### Table of minimum direct gap and maximum zone-centre phonon frequency without LO shift for crystals that contain oxygen

The table below lists the minimum direct gap and maximum zone-centre phonon frequency without LO shift of 11 crystals that contain oxygen. All values were calculated with PBE in VASP.

<table>
<tr><th>crystal</th><th>structure</th><th>minimum direct gap (eV)</th><th>max. phonon at Γ, no LO shift (cm⁻¹)</th></tr>
<tr><td>BaO</td><td>NiAs type</td><td>2.56</td><td>412.04</td></tr>
<tr><td>BaMoGeO6</td><td>P312</td><td>1.66</td><td>735.42</td></tr>
<tr><td>CsO</td><td>Immm</td><td>1.72</td><td>788.87</td></tr>
<tr><td>In2O3</td><td>R3m</td><td>0.75</td><td>571.42</td></tr>
<tr><td>SiGeSn2O8</td><td>Immm</td><td>1.12</td><td>773.08</td></tr>
<tr><td>Sr2TaGaO6</td><td>I4/m</td><td>4.07</td><td>806.67</td></tr>
<tr><td>LuTaO4</td><td>R-3m</td><td>2.93</td><td>689.87</td></tr>
<tr><td>ScAlMgO4</td><td>R3m</td><td>4.26</td><td>701.08</td></tr>
<tr><td>ZrTiO4</td><td>Cmmm</td><td>2.21</td><td>761.28</td></tr>
<tr><td>SrMgHfTiO6</td><td>Pmmm</td><td>2.10</td><td>839.22</td></tr>
<tr><td>CaSeO4</td><td>I4_1/a</td><td>3.30</td><td>810.41</td></tr>
</table>

Of the crystals listed, ScAlMgO4 has the largest minimum direct gap, at 4.26 eV, and In2O3 has the smallest minimum direct gap, at 0.75 eV. The minimum direct gap does not follow the maximum zone-centre phonon frequency without LO shift in any clear way across the crystals listed.